We calculated surface energy and electron affinity for 17 films with (010) faces with PBEsol in VASP, and the results are collected in the table below.

```
crystal           crystal structure    film  surface energy (J/m²)  electron affinity (eV)
BaSrI2F2(010)                P2_1/m   6.8 Å                  0.333                     1.6
Sc4AlInN6(010)                 C2/m   9.4 Å                  2.657                     2.6
Sr3As4(010)                    Fdd2   8.9 Å                  0.553                     2.7
Sc3In2N5(010)                  Immm   6.9 Å                  1.073                     3.3
Sc3AlN4(010)                   C2/m   4.6 Å                  3.055                     3.3
GeSnN2(010)                    Ima2   7.7 Å                  1.141                     3.5
Li2Ga2Se3S(010)                  Cm   3.9 Å                  0.206                     3.6
AlGaIn2As3P(010)                 Cm   4.1 Å                  0.548                     3.7
AlGaIn2P4(010)                   Cm   4.0 Å                  0.588                     3.8
GaAlP2(010)                  Pmc2_1  13.3 Å                  0.894                     3.9
NaBiS2(010)                    Fdd2   5.8 Å                  0.293                     4.0
TaNbO5(010)                  P2_1/m   3.8 Å                  0.601                     4.0
GaIn2Sb3(010)                  Imm2  13.5 Å                  0.471                     4.2
Ti2N2O(010)                      Cc   5.1 Å                  1.398                     4.2
GaInN2(010)                      Cm  15.1 Å                  1.572                     4.8
Ag3SnP7(010)                 P2_1/m  11.0 Å                  0.981                     5.0
Li2NbSbO6(010)                 Amm2  13.3 Å                  0.125                     6.0
```

The surface energy is highest for Sc3AlN4(010), at 3.055 J/m², and lowest for Li2NbSbO6(010), at 0.125 J/m². We could not find any clear link between surface energy and electron affinity in these results. Crystals that contain scandium (3 of them) average 2.262 J/m² in surface energy, compared with 0.693 J/m² for the remainder.